We consider 10 crystals of space group P4/nmm. Their effective hole mass and mean nearest-neighbour distance were calculated with VASP 6.6.1 at the r2SCAN level and are listed below.

| crystal | hole mass (mₑ) | mean nearest-neighbour distance (Å) |
|---|---|---|
| Na2InH4IO4 | 1.32 | 1.44 |
| Li2TiSiO5 | 1.52 | 1.74 |
| ZrPbN2 | 0.29 | 2.14 |
| BaZrN2 | 0.54 | 2.24 |
| Li6SbAs | 0.34 | 2.71 |
| CsSnP | 1.11 | 2.73 |
| NaMgBi | 0.33 | 3.05 |
| RbKS | 1.93 | 3.17 |
| RbMgSb | 0.53 | 3.20 |
| CsMgBi | 0.45 | 3.30 |

The mean nearest-neighbour distance ranges from 1.44 Å for Na2InH4IO4 to 3.30 Å for CsMgBi. Knowing the effective hole mass of a crystal in this table does not allow a reliable estimate of its mean nearest-neighbour distance.